# Calculated band gap and transverse speed of sound of crystals that contain tellurium

The table lists band gap and transverse speed of sound for 8 crystals that contain tellurium. All values were calculated with PBEsol in SIESTA.

```
crystal             band gap (eV)  transverse speed of sound (km/s)
Sn2TeS (P4/mmm)               0.0                             2.274
Cd2TeS (P4/mmm)               0.0                             2.180
Sr3Te2Se (P-6m2)              2.1                             2.121
Ba4TeSe3 (Pm-3m)              2.1                             2.054
Mg2AlAgTe4 (I-42m)            1.8                             1.703
Cd8TeSe7 (P3m1)               0.6                             1.568
Cd2TeSe (R3m)                 0.2                             1.522
Hg4TeS3 (P3m1)                0.0                             1.248
```

In this table, the band gap does not follow the transverse speed of sound in any clear way. For the 3 crystals that contain sulfur, the band gap averages 0.0 eV. For the remaining crystals it averages 1.4 eV.

With PBEsol, calculated band gaps are usually too small compared with measurement.